Calculated density, volume per atom and lattice parameter c of crystals of space group Ccce

The table lists the density, volume per atom and lattice parameter c of 7 crystals of space group Ccce, calculated with PET-OMAD-S in UPET. The formula alone fixes the mean atomic mass, so this column is not a calculated result.

```
crystal  mean atomic mass (u)  density (g/cm³)  volume per atom (Å³)  c (Å)
Y2WO6                   50.85              6.7                  12.6   5.42
Al4Cu                   34.29              3.4                  16.6   5.55
IrSn4                  133.41              9.8                  22.7   6.30
PdSn4                  116.25              8.2                  23.5   6.40
PtSn4                  133.98              9.5                  23.4   6.40
AgSn4                  116.54              7.8                  24.8   6.45
AuSn4                  134.36              9.0                  24.8   6.50
```

The table shows a tendency for the volume per atom to increase along with the lattice parameter c. Y2WO6 marks the lower end of the lattice parameter c values with 5.42 Å, and AuSn4 the upper end with 6.50 Å.